## Calculated mean nearest-neighbour distance and density of states near the Fermi level for crystals that contain nickel

With PBE in GPAW, we calculate the mean nearest-neighbour distance and density of states near the Fermi level of 17 crystals that contain nickel and list them below. We obtain the mean atomic mass from the formula alone, not from the calculations.

| crystal | structure | mean atomic mass (u) | mean nearest-neighbour distance (Å) | DOS within 0.2 eV of the Fermi level (states/eV per atom) |
|---|---|---|---|---|
| Fe2Co3Ni3 | P4mm | 58.07 | 2.4961 | 0.79 |
| GaNi3Hg2 | P4/mmm | 107.83 | 2.6188 | 0.55 |
| NiSiGe | half-Heusler | 53.14 | 2.4288 | 0.34 |
| NiCu2Sn | Cmcm | 76.12 | 2.5932 | 0.45 |
| MnNi6Pd | P4/mmm | 64.19 | 2.5295 | 1.42 |
| TaNiO4 | Cmmm | 50.61 | 1.9631 | 0.31 |
| NiAs | rock salt | 66.81 | 2.4590 | 0.65 |
| TaNi3 | Pmmn | 89.26 | 2.5363 | 0.63 |
| In2NiSn | Heusler | 101.76 | 3.0541 | 0.57 |
| CoNiB2 | P4/mmm | 34.81 | 2.1533 | 0.45 |
| Fe2Co2NiPt | P4mm | 80.55 | 2.4639 | 0.71 |
| Ni2W | I4/mmm | 100.41 | 2.5293 | 0.63 |
| NiCu3 | Cmmm | 62.33 | 2.5430 | 0.53 |
| CsFeNiAs2 | I-4m2 | 79.46 | 2.6032 | 0.51 |
| NbCoNiIr | Pmmm | 100.69 | 2.6366 | 0.60 |
| Al3NiAg | P3m1 | 49.50 | 2.4681 | 0.20 |
| Al3NiRu | I4mm | 48.14 | 2.5363 | 0.32 |

The mean nearest-neighbour distance ranges from 1.9631 Å for TaNiO4 to 3.0541 Å for In2NiSn. Crystals with a higher mean atomic mass mostly have a larger mean nearest-neighbour distance as well. Compare NiAs and Al3NiRu. The mean atomic mass of NiAs is higher, 66.81 u against 48.14 u, but its mean nearest-neighbour distance is smaller: 2.4590 Å against 2.5363 Å.